Table of entropy at 298 K and transverse speed of sound: crystals of space group Pm-3m that contain tellurium

The entropy at 298 K and transverse speed of sound below were calculated for 16 crystals of space group Pm-3m that contain tellurium with PBEsol, using Quantum ESPRESSO.

| crystal | entropy at 298 K (J/(K·mol of atoms)) | transverse speed of sound (km/s) |
|---|---|---|
| SrPb3Te4 | 53.35 | 1.8 |
| La3PbTe4 | 48.62 | 1.8 |
| Pb4TeSe3 | 52.96 | 1.9 |
| SnPb3Te4 | 53.76 | 1.9 |
| Sn3PbTe4 | 51.32 | 2.1 |
| Sr3CaTe4 | 44.77 | 2.2 |
| La4PTe3 | 42.31 | 2.2 |
| Ba4TeS3 | 43.28 | 2.2 |
| SrCa3Te4 | 42.06 | 2.3 |
| Ca4Te3Se | 39.82 | 2.5 |
| Li8Te3S | 27.65 | 2.6 |
| Sr4TeS3 | 38.30 | 2.7 |
| La4P3Te | 36.28 | 2.7 |
| Ca4TeSe3 | 36.87 | 2.8 |
| Ca4TeS3 | 32.58 | 3.3 |
| Li8TeS3 | 22.80 | 3.5 |

By and large, the crystals with the higher entropy at 298 K are those with the lower transverse speed of sound. Ca4TeSe3 and Li8Te3S break the pattern. The entropy at 298 K of Ca4TeSe3 is higher (36.87 J/(K·mol of atoms) against 27.65 J/(K·mol of atoms)), but its transverse speed of sound is higher (2.8 km/s against 2.6 km/s). Of all entries, SnPb3Te4 has the highest entropy at 298 K (53.76 J/(K·mol of atoms)) and Li8TeS3 the lowest (22.80 J/(K·mol of atoms)). The 5 crystals that contain lead have a mean entropy at 298 K of 52.00 J/(K·mol of atoms). The others average 36.97 J/(K·mol of atoms). Replacing one element by its heavier group neighbours raises the entropy at 298 K each time: Ca4TeS3 32.58 J/(K·mol of atoms), Sr4TeS3 38.30 J/(K·mol of atoms), Ba4TeS3 43.28 J/(K·mol of atoms).